For 11 crystals that contain tin, the band gap, effective hole mass and effective electron mass were calculated with PBEsol, using the unnamed plane-wave code. The results are given in the table below.

\begin{tabular}{lrrr}
\hline
crystal & band gap (eV) & hole mass (mₑ) & electron mass (mₑ) \\
\hline
Cd2SiSnP4 (I-4) & 1.153 & 0.293 & 0.1 \\
Ge3Sn3N8 (Imm2) & 0.494 & 0.756 & 0.1 \\
SiGe2Sn3N8 (Cm) & 0.671 & 0.769 & 0.2 \\
SnO2 (rutile) & 0.919 & 1.435 & 0.2 \\
Si2GeSn3N8 (Cm) & 1.129 & 0.691 & 0.2 \\
Si3Sn3N8 (Imm2) & 1.481 & 0.744 & 0.3 \\
CeSnO4 (P4/nmm) & 0.813 & 1.324 & 0.3 \\
SrSnO3 (Pnma) & 2.015 & 1.973 & 0.4 \\
SnC7 (P-43m) & 1.317 & 0.371 & 0.5 \\
Zr4TiSn3O16 (Pmm2) & 1.875 & 2.078 & 0.6 \\
Zr2TiSnO8 (Pmma) & 1.931 & 2.120 & 0.9 \\
\hline
\end{tabular}

Crystals with a larger band gap tend to have a larger effective electron mass as well. The tendency does not hold for every pair. For Cd2SiSnP4, the band gap is larger than for CeSnO4 (1.153 eV and 0.813 eV), but the effective electron mass is smaller (0.1 mₑ and 0.3 mₑ).